# Computed effective electron mass and minimum direct gap across crystals of space group Fm-3m

For 10 crystals of space group Fm-3m, we calculated effective electron mass and minimum direct gap with LDA (VWN), using FLEUR. The results are given in the following table. Structural relaxation had been done separately, with PBEsol, prior to the calculations reported here. Only the mean atomic mass is not a calculated quantity here. It is fixed by the formula.

| crystal | electron mass (mₑ) | mean atomic mass (u) | minimum direct gap (eV) |
|---|---|---|---|
| Mg2FeH6 | 0.8 | 12 | 1.74 |
| K2PdF6 | 2.0 | 33 | 2.09 |
| Rb2PdF6 | 2.5 | 43 | 2.18 |
| Cs2LiGaCl6 | 0.5 | 56 | 2.37 |
| Li3Bi | 0.4 | 57 | 1.12 |
| Ba2BiPO6 | 0.4 | 61 | 2.99 |
| Ba2BiAsO6 | 0.3 | 65 | 2.45 |
| TiSnPb2O6 | 0.3 | 68 | 2.59 |
| BaSrHf2O6 | 0.5 | 68 | 3.58 |
| Cs2LiBiBr6 | 0.5 | 96 | 3.15 |

The minimum direct gap ranges from 1.12 eV for Li3Bi to 3.58 eV for BaSrHf2O6. There is a general tendency for the mean atomic mass to be higher in crystals whose minimum direct gap is larger. Not every pair follows the rule. For K2PdF6 the minimum direct gap is 2.09 eV and for Li3Bi it is 1.12 eV, yet the mean atomic mass of K2PdF6 (33 u) is lower than that of Li3Bi (57 u). Averaged over the 3 crystals that contain barium, the minimum direct gap is 3.01 eV. For the remaining crystals the average is 2.18 eV.